Listed are 10 germanium vacancies. For each, outward shift of the neighbours and maximum shift of a host atom were calculated with PET-OMat-S, using UPET.

<table>
<tr><th>crystal</th><th>crystal structure</th><th>defect</th><th>mean outward shift of neighbours (Å)</th><th>max. shift of a host atom (Å)</th></tr>
<tr><td>Fe3Ge</td><td>Cu3Au type</td><td>Ge vacancy, cell of 31 atoms</td><td>0.0</td><td>0.0</td></tr>
<tr><td>SiGe11</td><td>P3m1</td><td>Ge vacancy (site 5 of 11), cell of 47 atoms</td><td>-0.1</td><td>0.3</td></tr>
<tr><td>SiGe</td><td>P3m1</td><td>Ge vacancy (next to 4 Ge), cell of 23 atoms</td><td>-0.2</td><td>0.3</td></tr>
<tr><td>SiGe4Sn3</td><td>P3m1</td><td>Ge vacancy (next to 3 Ge and 1 Si), cell of 31 atoms</td><td>-0.3</td><td>0.4</td></tr>
<tr><td>Si7Ge7Sn2</td><td>C2</td><td>Ge vacancy (site 1 of 4), cell of 31 atoms</td><td>-0.4</td><td>0.4</td></tr>
<tr><td>Ti3Co3SiGe2</td><td>P-6</td><td>Ge vacancy (next to 6 Co and 3 Ti), cell of 26 atoms</td><td>-0.2</td><td>0.6</td></tr>
<tr><td>Ge</td><td>P4_32_12</td><td>Ge vacancy (site 2 of 2), cell of 23 atoms</td><td>0.1</td><td>0.8</td></tr>
<tr><td>GeSn</td><td>P3m1</td><td>Ge vacancy (site 2 of 3), cell of 23 atoms</td><td>-0.5</td><td>2.0</td></tr>
<tr><td>Si2Ge3Sn</td><td>P3m1</td><td>Ge vacancy (next to 4 Si), cell of 23 atoms</td><td>-0.6</td><td>2.0</td></tr>
<tr><td>Si3Ge7</td><td>R3m</td><td>Ge vacancy (site 1 of 7), cell of 29 atoms</td><td>-0.6</td><td>2.2</td></tr>
</table>

Maximum shift of a host atom and outward shift of the neighbours tend to move in opposite directions across the table. One exception: maximum shift of a host atom is 0.8 Å for the Ge vacancy in Ge and 0.3 Å for the Ge vacancy in SiGe, while outward shift of the neighbours is 0.1 Å for the Ge vacancy in Ge and -0.2 Å for the Ge vacancy in SiGe, so the outward shift of the neighbours of the Ge vacancy in Ge is larger despite its larger maximum shift of a host atom. Maximum shift of a host atom: maximum 2.2 Å for the Ge vacancy in Si3Ge7, minimum 0.0 Å for the Ge vacancy in Fe3Ge.